A table of maximum atomic spin moment and band gap on the k-point mesh for crystals of space group Amm2 that contain nickel

Using VASP 6.6.1 with PBE+U, the maximum atomic spin moment and band gap on the k-point mesh of 6 crystals of space group Amm2 that contain nickel were calculated, and they are listed in the following table. Zero stands for any gap under 0.1 eV. The column for mean atomic mass follows from the formula of each crystal and does not depend on the calculations. Some of the crystals considered here exist only on paper, and the calculations do not show whether all of them can be made.

| crystal | max. spin moment of an atom (μB) | mean atomic mass (u) | gap on the k-point mesh (eV) |
|---|---|---|---|
| Gd2Ni8P | 6.91 | 74.09 | 0.00 |
| Ni6OF11 | 1.86 | 32.06 | 1.01 |
| Mn4NiO5 | 4.60 | 35.84 | 0.00 |
| Eu3Ga6Co7Ni2 | 6.72 | 78.01 | 0.00 |
| Na3TlNi4F12 | 1.83 | 36.80 | 3.95 |
| V4Ni2O9F3 | 1.79 | 29.01 | 1.46 |

The maximum atomic spin moment and the band gap on the k-point mesh tend to move in opposite directions: a larger maximum atomic spin moment usually goes with a smaller band gap on the k-point mesh. Na3TlNi4F12 and V4Ni2O9F3 break the pattern. The maximum atomic spin moment is 1.83 μB for Na3TlNi4F12 and 1.79 μB for V4Ni2O9F3, yet the band gap on the k-point mesh of Na3TlNi4F12, 3.95 eV, is larger than the 1.46 eV of V4Ni2O9F3.

The maximum atomic spin moment is almost equal for Ni6OF11 and Na3TlNi4F12, at 1.86 μB and 1.83 μB, while the band gap on the k-point mesh differs clearly, at 1.01 eV and 3.95 eV. The 3 crystals that contain fluorine have a mean band gap on the k-point mesh of 2.14 eV, while the others have one of 0.00 eV.